### Table: Fermi velocity and density of crystals of two elements

Below: Fermi velocity and density for 9 crystals of two elements, as calculated with optB88-vdW in SIESTA 5.4.2. The column for mean atomic mass came from the chemical formula alone, not from any calculation.

```
crystal   structure  mean atomic mass (u)  mean Fermi velocity (×10⁵ m/s)  density (g/cm³)
ZnNi      CsCl type                 62.04                             4.9              8.7
Pt3Sn    Cu3Au type                175.99                             2.9             17.2
PtSi         P4/nmm                111.58                             7.3             12.2
LuZn      CsCl type                120.17                             3.9              9.7
KS         P6_3/mmc                 35.58                             0.7              1.5
VIr3     Cu3Au type                156.90                             4.8             18.5
FePt3    Cu3Au type                160.27                             2.9             17.7
LiBi         P4/mmm                107.96                            13.0              7.3
HgTe      NiAs type                164.09                             5.8              9.3
```

In this table, knowing the density of a crystal said little about its Fermi velocity. The Fermi velocity ranged from 0.7 ×10⁵ m/s for KS up to 13.0 ×10⁵ m/s for LiBi.